## Mean nearest-neighbour distance and minimum direct gap of crystals of three elements

Calculated values of the mean nearest-neighbour distance and minimum direct gap follow for 14 crystals of three elements. The method is r2SCAN+rVV10, and the program is the unnamed code. The column of mean atomic mass is derived from the formula and is not a result of the calculations.

```
crystal   structure  mean nearest-neighbour distance (Å)  minimum direct gap (eV)  mean atomic mass (u)
AlBN2          Pmm2                                1.532                      3.3                    16
Li3PS4        I-42m                                2.194                      3.2                    23
Li2SnN2       P-3m1                                2.091                      2.8                    32
AlInO3     P6_3/mmc                                1.932                      3.4                    38
SrGeO3          R32                                2.019                      2.3                    42
Nb6PbO16       Amm2                                1.965                      2.7                    44
Ca3GeS         Imma                                2.762                      0.9                    45
InOF           Fddd                                2.135                      2.2                    50
Cd2SnO4        Pbam                                2.123                      1.1                    58
TaInO4         P2/c                                1.959                      4.5                    60
K5AgTe3       P-62m                                3.139                      1.5                    76
In2SeS        P-3m1                                2.583                      1.0                    85
In3As2P        Imm2                                2.579                      0.4                    88
CdHgS2         P3m1                                2.540                      0.6                    94
```

A larger minimum direct gap generally goes with a smaller mean nearest-neighbour distance. K5AgTe3 and CdHgS2 run against this tendency. K5AgTe3 has the larger minimum direct gap, 1.5 eV against 0.6 eV, but its mean nearest-neighbour distance, 3.139 Å, is larger than the 2.540 Å of CdHgS2.